The following table holds the maximum atomic spin moment and volume per atom of 18 crystals of three elements. The values come from calculations in VASP with PBE+U. The mean atomic mass is taken from the formula, not calculated.

```
crystal,mean atomic mass (u),max. spin moment of an atom (μB),volume per atom (Å³)
Li7VO6 (R3),14.0,0.00,8.85
Sc2Mn2O7 (Fd-3m),28.3,3.14,10.38
Li2NiF4 (Imma),21.2,1.83,10.50
EuFeC4 (Pbam),42.6,6.80,10.61
Co2SnO4 (Imma),42.9,2.69,11.98
V4BiO10 (C2/m),38.2,1.06,12.76
SrFe3O4 (R-3c),39.9,3.74,12.89
Ni2Sb3O7 (Cmc2_1),49.6,1.76,13.41
Mn2AgF6 (P321),36.9,4.61,13.72
LaMnF6 (P4_2/mcm),38.5,3.83,13.86
Na6Mn2O7 (Pc),24.0,3.64,14.54
Eu2Sc2O5 (Ima2),52.6,6.72,15.20
GdAu4Si2 (P4_2/mmc),143.0,6.90,18.74
Gd2Al3Co (P6_3/mmc),75.7,7.01,19.20
EuAlCo (Pnma),79.3,6.74,19.72
Gd2AlRu2 (Cmce),108.7,6.94,20.71
GdNi3Sn6 (Pmmn),104.6,6.97,20.96
Eu5Zn5In (P-6m2),109.2,6.78,27.45
```

Of all entries, Gd2Al3Co has the largest maximum atomic spin moment (7.01 μB) and Li7VO6 the smallest maximum atomic spin moment (0.00 μB). Ordering the crystals by volume per atom shows that the maximum atomic spin moment is generally larger where the volume per atom is larger. Na6Mn2O7 and EuFeC4 depart from this tendency. The volume per atom of Na6Mn2O7 is larger (14.54 Å³ against 10.61 Å³), but its maximum atomic spin moment is smaller (3.64 μB against 6.80 μB). The mean maximum atomic spin moment is 6.96 μB among the 4 crystals that contain gadolinium and 3.81 μB among the others. A similar volume per atom does not imply a similar maximum atomic spin moment: Li2NiF4 has 10.50 Å³ and 1.83 μB, EuFeC4 has 10.61 Å³ and 6.80 μB.